### Calculated maximum atomic spin moment, density of states near the Fermi level and distance to the site's neighbours of point defects in crystals that contain cobalt

The following table gives the calculated maximum atomic spin moment, density of states near the Fermi level and distance to the site's neighbours for each of 11 point defects in crystals that contain cobalt. All values were obtained with PBEsol in the unnamed plane-wave code.

| crystal | crystal structure | defect | max. spin moment of an atom (μB) | DOS within 0.4 eV of the Fermi level (states/eV per atom) | mean distance to neighbours (Å) |
|---|---|---|---|---|---|
| TiAlCo2 | Heusler | Sn-doped, cell of 32 atoms | 0.7 | 0.569 | 2.57 |
| CoPt | P4/mmm | 12.5% Ir | 1.9 | 1.252 | 2.62 |
| Co2B | I4/mcm | 12.5% P | 1.0 | 1.064 | 2.19 |
| Ga4FeCo3 | P4/mmm | 12.5% Al | 0.2 | 0.679 | 2.47 |
| Co | fcc | Mn-doped, cell of 27 atoms | 2.7 | 1.169 | 2.49 |
| LiCo2 | P6_3/mmc | 12.5% Ni | 1.7 | 1.011 | 2.37 |
| TaAlCo2 | Heusler | W-doped, cell of 32 atoms | 1.0 | 0.590 | 2.52 |
| Co3W | P6_3/mmc | Ti-doped, cell of 24 atoms | 0.1 | 0.882 | 2.53 |
| TiCo | CsCl type | Ni-doped, cell of 32 atoms | 0.8 | 1.141 | 2.55 |
| GaCo | CsCl type | Si-doped, cell of 32 atoms | 0.2 | 0.608 | 2.39 |
| CoRh | WC type | Ni-doped, cell of 36 atoms | 1.9 | 1.232 | 2.59 |

Among these crystals, CoPt with 12.5% Ir has the highest density of states near the Fermi level and Sn-doped TiAlCo2 the lowest. In most cases, the crystals whose maximum atomic spin moment is larger are also those whose density of states near the Fermi level is higher. The tendency does not hold in every case. Compare Sn-doped TiAlCo2 and Ti-doped Co3W: the former has the larger maximum atomic spin moment (0.7 μB against 0.1 μB), but its density of states near the Fermi level is lower (0.569 states/eV per atom against 0.882 states/eV per atom).